A look at crystals that contain potassium through their volume per atom, band gap, effective hole mass and density

None of the numbers in this table were measured. They are the volume per atom, band gap, effective hole mass and density of 10 crystals that contain potassium, computed with PBE in VASP.

| crystal | structure | volume per atom (Å³) | band gap (eV) | hole mass (mₑ) | density (g/cm³) |
|---|---|---|---|---|---|
| K3SO2 | P3 | 23.19 | 1.712 | 3.045 | 2.164 |
| KYTi2O6 | P4/mmm | 11.82 | 1.612 | 1.433 | 4.492 |
| RbK5S6 | Amm2 | 32.21 | 1.484 | 2.131 | 2.034 |
| KAu3S2 | C2/m | 28.25 | 1.246 | 1.997 | 6.800 |
| KYSn2O6 | P4/mmm | 13.50 | 1.188 | 1.682 | 5.678 |
| K2CuSb | Cmcm | 33.49 | 1.119 | 1.307 | 3.267 |
| KVCu2Se4 | Ama2 | 25.72 | 0.830 | 0.886 | 4.302 |
| KLiSnN2 | P-4m2 | 17.65 | 0.520 | 1.940 | 3.628 |
| K5Ca2P3 | I4/mmm | 31.89 | 0.505 | 0.646 | 1.919 |
| K5SrCaP3 | I-4m2 | 33.19 | 0.457 | 0.636 | 2.082 |

As a rule of thumb, the effective hole mass follows the band gap here. A crystal whose band gap is larger mostly has an effective hole mass that is larger. The tendency does not hold everywhere. Compared with KAu3S2, KYTi2O6 has a larger band gap (1.612 eV against 1.246 eV) but a smaller effective hole mass (1.433 mₑ against 1.997 mₑ). The band gaps that PBE produces are typically somewhat smaller than measured values.